Below are mean nearest-neighbour distance, maximum zone-centre phonon frequency without LO shift, minimum direct gap and minimum optical phonon frequency for 8 crystals that contain arsenic. Every value comes from PBE+D3(BJ) calculations done in VASP.

```
crystal,structure,mean nearest-neighbour distance (Å),"max. phonon at Γ, no LO shift (cm⁻¹)",minimum direct gap (eV),min. optical phonon at Γ (cm⁻¹)
AsI3,P-31m,2.8656,199.47,2.0,43
AsI3,R-3,2.8284,198.55,2.0,43
NbAlAs2Br2,Pm,2.5225,328.28,0.6,48
Zn2AsI,P3m1,2.4855,260.20,0.3,32
Zn2AsI,R3m,2.4813,261.47,0.4,38
AlAs,wurtzite,2.4525,363.37,1.8,67
As4P3Cl3,Pc,2.3126,445.04,0.7,23
LiAsO3,R3m,1.7114,900.15,1.1,-88
```

Of all entries, LiAsO3 comes out with the highest maximum zone-centre phonon frequency without LO shift (900.15 cm⁻¹) and AsI3 (R-3) with the lowest maximum zone-centre phonon frequency without LO shift (198.55 cm⁻¹). As a rule, though with exceptions, the mean nearest-neighbour distance is smaller in crystals whose maximum zone-centre phonon frequency without LO shift is higher. Compared with AsI3 (R-3), AsI3 (P-31m) has a higher maximum zone-centre phonon frequency without LO shift, 199.47 cm⁻¹ against 198.55 cm⁻¹, and nevertheless a larger mean nearest-neighbour distance, 2.8656 Å against 2.8284 Å. Among the 4 crystals that contain iodine, the mean maximum zone-centre phonon frequency without LO shift comes to 229.92 cm⁻¹, while the others have a mean of 509.21 cm⁻¹.

Negative entries in the phonon table stand for imaginary frequencies, so the structure is not stable in this form.